### Minimum direct gap and formation energy for a set of crystals that contain zinc

Listed below are the minimum direct gap and formation energy of 16 crystals that contain zinc, as calculated in GPAW 26.7.0 with r2SCAN. Whereas the other quantities were calculated, the mean atomic mass is fixed by the chemical formula.

```
crystal,structure,minimum direct gap (eV),formation energy (eV/atom),mean atomic mass (u)
TiZnF6,R-3,4.6,-3.26,28.40
Sc3Zn2AlO8,R-3m,3.9,-3.07,30.04
CaZn2O3,I-4m2,2.0,-2.02,36.47
CaZn3O4,I-42m,1.9,-1.94,37.53
MgZn4S5,I-4,3.0,-1.13,44.61
Zn2BeSeS2,Imm2,3.2,-1.00,47.14
ZnCdSn4O10,Amm2,1.5,-1.69,50.79
ZnSnN2,Pna2_1,0.6,-0.10,53.03
ZnIn4CdO8,F-43m,1.7,-1.71,54.65
Cu2ZnSnS4,I-4,0.5,-0.60,54.93
MgZnSe2,Cm,2.6,-1.15,61.91
TiZnBr6,R-3,1.5,-1.26,74.08
Zn3Te2Se,Imm2,1.6,-0.65,88.39
ZnIn4CdSe8,C2,1.4,-0.74,90.63
HfZnAu2S4,I-42m,1.5,-0.71,95.76
ZnCdHgTe3,Imm2,0.7,-0.44,126.86
```

As a general tendency, rather than a rule, the crystals with a larger minimum direct gap are those with a lower formation energy. Zn2BeSeS2 departs from this tendency: its minimum direct gap is larger than that of ZnIn4CdO8 (3.2 eV against 1.7 eV), yet its formation energy is higher (-1.00 eV/atom against -1.71 eV/atom). A further exception is found for MgZn4S5 and CaZn3O4. Although MgZn4S5 has the larger minimum direct gap (3.0 eV against 1.9 eV), its formation energy of -1.13 eV/atom is higher than that of CaZn3O4, which is -1.94 eV/atom. The 3 crystals that contain tin have a mean minimum direct gap of 0.9 eV, against 2.3 eV for the remaining crystals.